The following table reports calculated values of the band gaps for 13 crystals that contain sulfur, obtained at the LAK level in VASP. Before these calculations, all structures were relaxed using PBEsol. Only the mean atomic mass is independent of the calculations, being determined by the formula alone.

| crystal | structure | mean atomic mass (u) | band gap (eV) |
|---|---|---|---|
| La2SeSO | Pmn2_1 | 81 | 2.526 |
| YAlS3 | R32 | 42 | 2.442 |
| LiAg3S2 | Ibam | 66 | 1.939 |
| BaSeS3 | P2_1/m | 62 | 1.477 |
| In2SeS | Pmn2_1 | 85 | 1.341 |
| Pb3SeS2 | I4/mmm | 127 | 0.871 |
| Pb4TeSeS2 | Cmmm | 137 | 0.541 |
| CuInS2 | Ama2 | 61 | 0.000 |
| V2S5 | I4/mmm | 37 | 0.000 |
| CuAgS | P4/nmm | 68 | 0.000 |
| BaSn2PbS6 | P4/mmm | 77 | 0.000 |
| NiS | NiAs type | 45 | 0.000 |
| Cd2TeS | P4/mmm | 96 | 0.000 |

Across the table, the mean atomic mass and the band gap appear largely unrelated.